The table lists maximum shift of a host atom and defect formation energy for 15 sulfur vacancies in crystals that contain sulfur, all calculated at the PBE+D3(BJ) level with the unnamed plane-wave code.

```
crystal,crystal structure,defect,max. shift of a host atom (Å),defect formation energy (eV)
Nb2SeS3,P3m1,"S vacancy (site 4 of 6), cell of 35 atoms",0.56,2.625
ScVSe2S2,P3m1,"S vacancy (next to 3 Sc), cell of 23 atoms",0.43,1.502
TaMoSe2S2,P-6m2,"S vacancy, cell of 23 atoms",0.38,3.226
TiSnSeS3,P3m1,"S vacancy (site 2 of 3), +1.6% biaxial strain in the (0001) plane, cell of 23 atoms",0.31,2.814
In4Te2SeS,P3m1,"S vacancy, cell of 31 atoms",0.28,2.673
Pt3Se4S2,P3m1,"S vacancy (site 1 of 2), cell of 35 atoms",0.18,1.980
ReMo3S8,Imm2,"S vacancy (site 4 of 4), cell of 23 atoms",0.15,2.000
Mo4Te3S5,P3m1,"S vacancy (site 4 of 5), cell of 35 atoms",0.10,3.614
NbWMo2S8,Imm2,"S vacancy (site 4 of 4), cell of 23 atoms",0.09,3.321
Pt2SnS6,P-3m1,"S vacancy (site 3 of 3), cell of 35 atoms",0.09,2.175
LiTi3S6,P-3m1,"S vacancy (site 3 of 3), cell of 39 atoms",0.07,3.917
NbMoSe2S2,P3m1,"S vacancy (next to 3 Mo), cell of 23 atoms",0.06,3.650
W3MoS8,Imm2,"S vacancy (site 1 of 4), cell of 23 atoms",0.05,3.482
WMo3Se3S5,Cm,"S vacancy (site 2 of 5), cell of 23 atoms",0.05,3.480
HfNbS4,P-3m1,"S vacancy (next to 3 Hf), cell of 23 atoms",0.03,3.965
```

The maximum shift of a host atom ranges from 0.03 Å for the S vacancy in HfNbS4 to 0.56 Å for the S vacancy in Nb2SeS3. A higher defect formation energy tends to come with a smaller maximum shift of a host atom in this set. Compare the S vacancy in TaMoSe2S2 with the S vacancy in ReMo3S8. The defect formation energy of the S vacancy in TaMoSe2S2 is 3.226 eV, that of the S vacancy in ReMo3S8 2.000 eV, and yet the maximum shift of a host atom of the S vacancy in TaMoSe2S2 (0.38 Å) is larger than that of the S vacancy in ReMo3S8 (0.15 Å).